PBE calculations in VASP supply the maximum zone-centre phonon frequency without LO shift, band gap, static permittivity and electronic permittivity for the 10 crystals that contain zinc of this table.

| crystal | structure | max. phonon at Γ, no LO shift (cm⁻¹) | band gap (eV) | static relative permittivity | electronic relative permittivity |
|---|---|---|---|---|---|
| Mg3ZnO4 | P-43m | 517.0 | 2.65 | 7 | 3.4 |
| Mg3ZnS4 | Cm | 350.6 | 2.81 | 7 | 4.4 |
| Mg2ZnCdS4 | P3m1 | 383.8 | 1.92 | 8 | 4.9 |
| ZnBe3O4 | Amm2 | 885.4 | 3.54 | 9 | 3.3 |
| ZnBeO2 | I-42d | 688.4 | 2.65 | 9 | 3.9 |
| ZnAl2O4 | spinel | 738.9 | 3.84 | 9 | 3.5 |
| ZnBeSe2 | I-42d | 500.8 | 2.41 | 9 | 6.6 |
| MgZnTe2 | Pmc2_1 | 249.6 | 1.54 | 10 | 6.9 |
| Zn3Se2S | Imm2 | 289.4 | 1.35 | 10 | 6.9 |
| Mg3ZnO4 | Pmmm | 554.0 | 2.79 | 14 | 3.6 |

As a rule, the maximum zone-centre phonon frequency without LO shift is lower where the electronic permittivity is higher, with some exceptions. ZnBeO2 has a higher electronic permittivity than Mg3ZnO4 (P-43m) (3.9 against 3.4). Its maximum zone-centre phonon frequency without LO shift, at 688.4 cm⁻¹, is nevertheless higher than the 517.0 cm⁻¹ of Mg3ZnO4 (P-43m).

The 5 crystals that contain oxygen have a mean maximum zone-centre phonon frequency without LO shift of 676.7 cm⁻¹. The others average 354.8 cm⁻¹. Of the crystals listed, ZnBe3O4 has the highest maximum zone-centre phonon frequency without LO shift, at 885.4 cm⁻¹, and MgZnTe2 the lowest, at 249.6 cm⁻¹.